# Point defects in crystals that contain yttrium compared by defect formation energy and gap between filled and empty levels

The table collects r2SCAN results from VASP 6.6.1 for the defect formation energy and gap between filled and empty levels of 13 point defects in crystals that contain yttrium.

| crystal | crystal structure | defect | defect formation energy (eV) | gap between filled and empty levels (eV) |
|---|---|---|---|---|
| YScAlGaN4 | Pm | Y-on-Sc antisite, cell of 32 atoms | 0.4 | 2.2 |
| LaYH6O6 | P-6 | Li interstitial, cell of 29 atoms | 0.6 | 0.7 |
| YSc5N6 | C2/m | N vacancy (next to 5 Sc and 1 Y), cell of 35 atoms | 3.9 | 0.0 |
| YN | P6_3/mmc | N vacancy, cell of 47 atoms | 4.3 | 0.0 |
| YAlO3 | Pnma | Al vacancy, cell of 39 atoms | 13.2 | 0.0 |
| YSc2AlN4 | P2/m | Al vacancy, cell of 31 atoms | 6.9 | 0.0 |
| YScInN3 | Imm2 | Sc vacancy, cell of 29 atoms | 9.3 | 0.0 |
| YSc3In2N6 | Amm2 | N vacancy (next to 1 In and 5 Sc), cell of 23 atoms | 3.8 | 0.0 |
| LaYNb2O8 | C2 | Nb vacancy (site 2 of 2), cell of 23 atoms | 14.0 | 1.0 |
| YNbNi2Sn2 | R3m | Sn interstitial, cell of 25 atoms | 2.8 | 0.0 |
| YSc5In2N8 | R3m | Cu interstitial, cell of 49 atoms | 5.0 | 0.0 |
| YSc2InN4 | R-3m | In vacancy, cell of 31 atoms | 5.7 | 0.0 |
| YAlGa4N6 | Cm | Al interstitial, cell of 37 atoms | 6.9 | 0.0 |

Knowing the defect formation energy of a crystal here says little about its gap between filled and empty levels. The defect energies describe neutral defects, with atoms exchanged with the pure elements.